Calculated values of gap between filled and empty levels and maximum atomic spin moment are given for 9 point defects in crystals that contain cadmium. The calculations used r2SCANh in VASP 6.6.1. The crystal structures had been relaxed beforehand with PBE.

| crystal | crystal structure | defect | gap between filled and empty levels (eV) | max. spin moment of an atom (μB) |
|---|---|---|---|---|
| MnCd2S3 | P3m1 | P-doped, cell of 24 atoms | 0.00 | 4.466 |
| CdAl2O4 | spinel | Al vacancy, cell of 27 atoms | 0.00 | 0.412 |
| MgCdTe2 | P3m1 | 11.1% In | 0.03 | 0.173 |
| GaInCdSe4 | I-4 | Sn-doped, cell of 35 atoms | 0.14 | 0.097 |
| CdS | wurtzite | P-doped, +0.75% biaxial strain in the (0001) plane, cell of 36 atoms | 0.50 | 0.227 |
| ZnCdSnO4 | Pmc2_1 | 6.25% N | 0.89 | 0.627 |
| ZnCdTe2 | P3m1 | Zn-on-Te antisite (next to 1 Cd and 3 Zn), cell of 36 atoms | 0.92 | 0.203 |
| Mg2Zn3CdO6 | P3m1 | N-doped, cell of 36 atoms | 1.01 | 0.567 |
| Mg2ZnCdO4 | P4mm | Cu-doped, cell of 32 atoms | 1.54 | 0.659 |

Splitting the table, the 4 crystals that contain zinc give a mean gap between filled and empty levels of 1.09 eV, and the rest give 0.13 eV. No clear link between the maximum atomic spin moment and the gap between filled and empty levels appears in these data.